### The electron affinity and ionisation energy of films with (0001) faces from calculation

The table below lists the electron affinity and ionisation energy of 8 films with (0001) faces, all calculated with PBE in Quantum ESPRESSO.

```
crystal       crystal structure                              film  electron affinity (eV)  ionisation energy (eV)
Ge(0001)               P6_3/mmc                  13.3 Å, H-capped                     4.2                     4.4
GeSnH(0001)                   –   7 Å, H-capped, H at the surface                     4.6                     4.7
ZnSnO3(0001)                R-3                             9.5 Å                     4.9                     6.9
Ge3N4(0001)              P6_3/m                             4.7 Å                     5.7                     6.1
GeSn(0001)                 R-3m                   7.2 Å, H-capped                     4.6                     4.7
La2O3(0001)               P-3m1                             6.2 Å                     1.8                     5.6
In2O3(0001)                R-3c                             9.8 Å                     5.1                     6.4
Ge3H(0001)                    –  10 Å, H-capped, H at the surface                     4.3                     4.4
```

If you sort the table by ionisation energy, you will find that a higher ionisation energy generally means a larger electron affinity. One exception is worth pointing out: ZnSnO3(0001) has a higher ionisation energy than Ge3N4(0001) (6.9 eV against 6.1 eV), but its electron affinity is smaller, 4.9 eV compared with 5.7 eV. Averaged over the 5 crystals that contain germanium, the ionisation energy is 4.9 eV. For the remaining crystals the average is 6.3 eV.